Calculated distance to the site's neighbours, substitution energy and change in volume per atom of boron-doped crystals that contain germanium

The table lists the distance to the site's neighbours, substitution energy and change in volume per atom of 13 boron-doped crystals that contain germanium, calculated with SevenNet-l3i5 in SevenNet 0.13.0.

```
crystal    crystal structure                     defect  mean distance to neighbours (Å)  substitution energy (eV)  change in volume (%)
Si2GeN4                I-42d  B-doped, cell of 28 atoms                            1.607                      2.18                -2.548
Mg2GeSnO6                 R3  B-doped, cell of 40 atoms                            2.014                      1.73                 1.193
Si5GeC6                 P3m1  B-doped, cell of 48 atoms                            2.006                      1.01                 0.653
Si4Ge3Sn                P3m1  B-doped, cell of 32 atoms                            2.098                      0.93                -3.086
GeSn             zinc blende  B-doped, cell of 32 atoms                            2.086                      0.83                -4.216
Ag2GeS3               Cmc2_1  B-doped, cell of 36 atoms                            1.975                      0.57                -3.617
SiGe                    C2/m  B-doped, cell of 32 atoms                            2.055                      0.52                -3.219
Si5Ge2                   R3m  B-doped, cell of 42 atoms                            2.065                      0.47                -2.271
Ge3N4                   P31c  B-doped, cell of 28 atoms                            1.622                      0.42                -3.668
GeN2                    Pa-3  B-doped, cell of 24 atoms                            1.409                      0.39                 1.713
Si2GeSnC2               P3m1  B-doped, cell of 36 atoms                            1.980                      0.32                 0.581
GeC                rock salt  B-doped, cell of 32 atoms                            2.262                     -0.73                 0.759
Ge7C                   P-43m  B-doped, cell of 32 atoms                            2.081                     -1.25                -0.273
```

Among the crystals listed, the substitution energy gives no clear indication of the change in volume per atom. Of the crystals listed, B-doped GeN2 has the largest change in volume per atom (1.713 %) and B-doped GeSn the smallest (-4.216 %). All defects are neutral, and their energies refer to atoms exchanged with the pure elements.